# Surface energy and electron affinity calculated for films that contain gallium

In this example, 19 films that contain gallium are compared. Their surface energy and electron affinity were calculated with r2SCAN, using GPAW 26.7.0.

```
crystal           crystal structure    film  surface energy (J/m²)  electron affinity (eV)
Al2GaAs3(010)                  Imm2  18.3 Å                   0.88                     4.1
Al2GaSbAs2(100)               I-4m2   6.3 Å                   0.75                     4.9
AlGa2SbAs2(100)               I-4m2   6.2 Å                   0.73                     4.8
Ga2GeS(110)                   I-42d   7.9 Å                   0.67                     3.9
Al4GaSb5(010)                  Imm2  10.9 Å                   0.66                     4.2
SrAl2GaAs(11-20)               P3m1   8.5 Å                   0.62                     3.2
Ga6SbAs5(10-10)                P31m  12.1 Å                   0.61                     3.8
AlGaInAs3(10-10)             P6_3mc   7.1 Å                   0.57                     3.9
GaAlSb2(010)                 Pmc2_1   7.5 Å                   0.56                     3.9
GaCuS2(110)                   I-42d   5.6 Å                   0.55                     4.5
GaIn2Sb2As(010)                Imm2   6.6 Å                   0.55                     4.6
Ga2SbAs(11-20)                 P3m1   6.3 Å                   0.53                     4.5
Ga2InSb3(010)                  Imm2  13.5 Å                   0.53                     4.0
Ga2InSbAs2(100)                Imm2   8.4 Å                   0.52                     3.8
AlGa2Sb3(100)                 I-4m2   4.4 Å                   0.49                     3.9
GaSb(10-10)                wurtzite   3.7 Å                   0.42                     3.7
GaInTeS2(010)                  Imm2   7.5 Å                   0.41                     3.1
GaCuSe2(110)                  I-42d   5.9 Å                   0.41                     4.6
Ga2Te5(100)                    I4/m  11.8 Å                   0.20                     4.4
```

From these values, no clear connection between electron affinity and surface energy can be drawn. The largest electron affinity in the table is found for Al2GaSbAs2(100) (4.9 eV), and the smallest electron affinity for GaInTeS2(010) (3.1 eV).